### Calculated gap between filled and empty levels and maximum atomic spin moment of point defects in crystals that contain germanium

The following gap between filled and empty levels and maximum atomic spin moment of 7 point defects in crystals that contain germanium come from calculations I ran in GPAW 26.7.0 with PBE+D3. I took the structures from an earlier relaxation at the PBEsol level.

```
crystal     crystal structure                                      defect  gap between filled and empty levels (eV)  max. spin moment of an atom (μB)
Si3Ge3N8                   R3            N interstitial, cell of 29 atoms                                      0.55                              0.16
SiGeO4                P-42_1m                                     12.5% N                                      0.37                              0.29
GeO2                 P4_12_12                  Sb-doped, cell of 24 atoms                                      0.31                              0.18
Si3GeO8                   P-4                   B-doped, cell of 24 atoms                                      0.28                              0.27
Al2Ga2GeO8                 Cm  Ga vacancy (4-fold site), cell of 25 atoms                                      0.00                              0.42
Si2GeN4                    Pm  Ge vacancy (site 2 of 2), cell of 27 atoms                                      0.00                              0.36
Si2Ge3SnN8                 Pm  Ge vacancy (site 2 of 3), cell of 27 atoms                                      0.00                              0.34
```

Where the gap between filled and empty levels is larger, the maximum atomic spin moment tends to be smaller. The tendency does not hold for SiGeO4 with 12.5% N and Sb-doped GeO2. Although SiGeO4 with 12.5% N has the larger gap between filled and empty levels, 0.37 eV compared with 0.31 eV, its maximum atomic spin moment of 0.29 μB is larger than the 0.18 μB of Sb-doped GeO2.